Calculations with PBEsol in VASP give the density of states near the Fermi level, work function and surface energy of 12 films that contain magnesium. The table collects the results.

```
crystal       crystal structure    film  DOS within 0.2 eV of the Fermi level (states/eV per atom)  work function (eV)  surface energy (J/m²)
MgCuS2(100)                C2/m   6.7 Å                                                        0.5               5.300                    0.5
MgPb(001)                  Pmma  21.4 Å                                                        0.4               3.888                    0.5
MgCd3(0001)            P6_3/mmc   5.0 Å                                                        0.3               4.163                    0.6
MgAl(001)                  P2/m  22.7 Å                                                        0.4               3.711                    0.7
MgCuBi(110)        half-Heusler   6.7 Å                                                        0.3               4.192                    0.7
Mg2Sc(10-10)           P6_3/mmc   8.3 Å                                                        1.2               3.599                    0.9
Mg2ZnPd(110)             P4/mmm   4.5 Å                                                        0.5               3.810                    1.0
MgAl7(11-20)               R-3m   4.3 Å                                                        0.5               4.092                    1.0
MgAl4(001)                 C2/m  18.7 Å                                                        0.4               4.293                    1.2
MgNi(110)             CsCl type   6.4 Å                                                        0.5               4.178                    1.4
MgGaN(100)               P4/nmm   7.9 Å                                                        0.2               3.736                    1.5
MgAl2Cu(001)               Cmcm  10.7 Å                                                        0.4               4.245                    1.6
```

In this table, the density of states near the Fermi level and the work function show no clear relation. Of the crystals listed, 3 contain copper. Their mean work function is 4.579 eV. The mean for the remainder is 3.941 eV. Among these crystals, the work function of MgCuS2(100) is largest, namely 5.300 eV. That of Mg2Sc(10-10) is smallest, namely 3.599 eV.